# Density of states near the Fermi level and work function of films that contain zirconium

The table summarizes the density of states near the Fermi level and work function computed for 10 films that contain zirconium, using the optB88-vdW method as implemented in CP2K. The crystal structures were not relaxed in these calculations but taken from a prior relaxation with r2SCAN.

```json
[
  {"crystal": "Zr2CN(11-20)", "crystal structure": "R-3m", "film": "8.2 Å", "DOS within 0.2 eV of the Fermi level (states/eV per atom)": 0.27, "work function (eV)": 3.38},
  {"crystal": "ZrB2(10-11)", "crystal structure": "P6/mmm", "film": "10.8 Å", "DOS within 0.2 eV of the Fermi level (states/eV per atom)": 0.28, "work function (eV)": 4.35},
  {"crystal": "Zr2NbCN2(010)", "crystal structure": "Imm2", "film": "6.8 Å", "DOS within 0.2 eV of the Fermi level (states/eV per atom)": 0.30, "work function (eV)": 3.18},
  {"crystal": "ZrWSi2(010)", "crystal structure": "Pmc2_1", "film": "5.0 Å", "DOS within 0.2 eV of the Fermi level (states/eV per atom)": 0.32, "work function (eV)": 4.09},
  {"crystal": "ZrHf4N5(010)", "crystal structure": "Immm", "film": "9.0 Å", "DOS within 0.2 eV of the Fermi level (states/eV per atom)": 0.43, "work function (eV)": 2.49},
  {"crystal": "ZrTiN2(110)", "crystal structure": "P4/mmm", "film": "8.8 Å", "DOS within 0.2 eV of the Fermi level (states/eV per atom)": 0.45, "work function (eV)": 2.56},
  {"crystal": "ZrHfN2(11-20)", "crystal structure": "P-6m2", "film": "9.4 Å", "DOS within 0.2 eV of the Fermi level (states/eV per atom)": 0.45, "work function (eV)": 3.98},
  {"crystal": "ZrHfTiN3(11-20)", "crystal structure": "P3m1", "film": "6.3 Å", "DOS within 0.2 eV of the Fermi level (states/eV per atom)": 0.51, "work function (eV)": 3.43},
  {"crystal": "ZrNbC2(11-20)", "crystal structure": "R-3m", "film": "4.8 Å", "DOS within 0.2 eV of the Fermi level (states/eV per atom)": 0.56, "work function (eV)": 4.01},
  {"crystal": "MgZr(11-20)", "crystal structure": "R-3m", "film": "6.1 Å", "DOS within 0.2 eV of the Fermi level (states/eV per atom)": 1.15, "work function (eV)": 3.57}
]
```

- The work functions range from 2.49 eV for ZrHf4N5(010) to 4.35 eV for ZrB2(10-11).
- The work functions are not ordered in any evident manner by the densities of states near the Fermi level.
- Averaged over the 6 crystals that contain nitrogen, the work function amounts to 3.17 eV. The average over the rest of the table is 4.00 eV.